Volume per atom, formation energy and density of crystals of space group P6/mmm: Calculated Values

The table lists the volume per atom, formation energy and density of 13 crystals of space group P6/mmm, calculated with MACE-MPA-0 in MACE. Of the quantities shown, the mean atomic mass is the one set by the formula alone.

```
crystal,volume per atom (Å³),formation energy (eV/atom),density (g/cm³),mean atomic mass (u)
SrPt5,19.20,-0.55,15.32,177.17
RhPb,21.55,-0.06,11.95,155.06
Ag2Pb,23.06,0.11,10.15,140.98
YAg3Si2,19.14,-0.08,6.78,78.11
PrZn5,17.87,-0.30,7.24,77.97
SrGe2,26.67,-0.44,4.83,77.63
LaYRu6B4,13.68,-0.43,8.88,73.12
YGa5,20.15,-0.18,6.01,72.92
TaW2B6,8.95,-0.27,12.65,68.17
ScMn6Ge6,14.19,-0.36,7.29,62.34
CaCu5,15.37,-0.13,6.44,59.63
NdMn6Si6,13.55,-0.41,6.06,49.41
Li3LaMn2,18.90,0.25,3.95,44.93
```

Li3LaMn2 has the highest formation energy, 0.25 eV/atom, while SrPt5 has the lowest, −0.55 eV/atom. Across the table, the formation energy says little about the volume per atom.